### Calculated minimum direct gap, mean nearest-neighbour distance and electron affinity of single layers

For 11 single layers, the minimum direct gap, mean nearest-neighbour distance and electron affinity were calculated with rVV10 in Quantum ESPRESSO and are given below.

\begin{tabular}{lrrr}
\hline
crystal & minimum direct gap (eV) & mean nearest-neighbour distance (Å) & electron affinity (eV) \\
\hline
MgCl2 & 5.86 & 2.524 & 2.484 \\
YBiI6 & 2.94 & 3.062 & 3.667 \\
LaBiI6 & 2.76 & 3.141 & 3.999 \\
Ge3SnI8 & 2.36 & 3.071 & 4.024 \\
BAs & 0.77 & 1.969 & 4.199 \\
GeBi2Te4 & 1.12 & 3.081 & 4.387 \\
PbBi2Te4 & 1.21 & 3.177 & 4.561 \\
InS & 1.65 & 2.567 & 4.949 \\
HfSe2 & 1.49 & 2.706 & 5.040 \\
Sb2S3 & 1.11 & 2.752 & 5.362 \\
Bi2S3 & 1.47 & 2.815 & 5.518 \\
\hline
\end{tabular}

The mean nearest-neighbour distance ranges from 1.969 Å for BAs to 3.177 Å for PbBi2Te4. In this set, knowing the minimum direct gap gives no useful indication of the mean nearest-neighbour distance.